# Crystals of three elements: density, effective hole mass, effective electron mass and minimum direct gap

We report density, effective hole mass, effective electron mass and minimum direct gap of 12 crystals of three elements, all computed with WC using SIESTA 5.4.2.

\begin{tabular}{lrrrrr}
\hline
crystal & structure & density (g/cm³) & hole mass (mₑ) & electron mass (mₑ) & minimum direct gap (eV) \\
\hline
Al5Sb2P3 & R3m & 3.3 & 0.249 & 0.340 & 0.585 \\
Ge2N2O & Cc & 4.7 & 1.971 & 0.334 & 2.659 \\
Si3SnO8 & C2/m & 5.1 & 1.345 & 0.380 & 2.892 \\
Zn3CdTe4 & Cm & 5.6 & 0.181 & 0.075 & 1.008 \\
Na4HgSb2 & R-3m & 3.8 & 0.501 & 0.166 & 0.911 \\
K4CdBi2 & R-3m & 3.6 & 1.214 & 0.178 & 0.536 \\
AlInAs2 & I-42d & 4.7 & 0.171 & 0.055 & 0.806 \\
LaLuO3 & P3m1 & 8.4 & 0.987 & 1.152 & 4.301 \\
Sr2SnO4 & I4/mmm & 5.6 & 1.357 & 0.350 & 2.822 \\
Si3GeO8 & Immm & 4.7 & 1.259 & 0.423 & 3.381 \\
Zn5Se4S & I-4m2 & 5.0 & 0.251 & 0.105 & 1.434 \\
MgSnAs2 & I-42d & 4.3 & 0.102 & 0.043 & 0.413 \\
\hline
\end{tabular}

LaLuO3 has the largest minimum direct gap (4.301 eV), MgSnAs2 the smallest (0.413 eV). Where the minimum direct gap is larger, the effective electron mass is usually larger too.

Zn5Se4S and Al5Sb2P3 run against this trend. The minimum direct gap of Zn5Se4S is larger (1.434 eV against 0.585 eV), but its effective electron mass is smaller (0.105 mₑ against 0.340 mₑ). Likewise, the larger minimum direct gap of Zn3CdTe4 relative to K4CdBi2 (1.008 eV vs. 0.536 eV) coincides with a smaller effective electron mass (0.075 mₑ vs. 0.178 mₑ). The 5 crystals that contain oxygen have a mean minimum direct gap of 3.211 eV, against 0.813 eV for the rest.